Calculated minimum optical phonon frequency and bulk modulus of crystals of space group P-43m

The following table gives calculated values for the minimum optical phonon frequency and bulk modulus of 11 crystals of space group P-43m. All values come from Stillinger-Weber calculations performed in LAMMPS 22 Jul 2025.

| crystal | min. optical phonon at Γ (cm⁻¹) | bulk modulus (GPa) |
|---|---|---|
| Hg4Te3Se | 53 | 44 |
| Cd4Te3Se | 77 | 45 |
| Hg4TeSe3 | 58 | 49 |
| Cd3HgSe4 | 83 | 53 |
| Hg4Se3S | 64 | 55 |
| Cd4Se3S | 106 | 55 |
| Cd4TeS3 | 103 | 56 |
| ZnCd3Se4 | 104 | 57 |
| Zn4Te3Se | 89 | 64 |
| ZnCd3S4 | 130 | 65 |
| Zn4TeSe3 | 107 | 72 |

As a rule, those crystals whose bulk modulus is higher also have a minimum optical phonon frequency that is higher. An exception is Zn4Te3Se compared with Cd4Se3S. Its bulk modulus is higher: 64 GPa versus 55 GPa. Its minimum optical phonon frequency is lower: 89 cm⁻¹ versus 106 cm⁻¹. The minimum optical phonon frequency ranges from 53 cm⁻¹ for Hg4Te3Se to 130 cm⁻¹ for ZnCd3S4.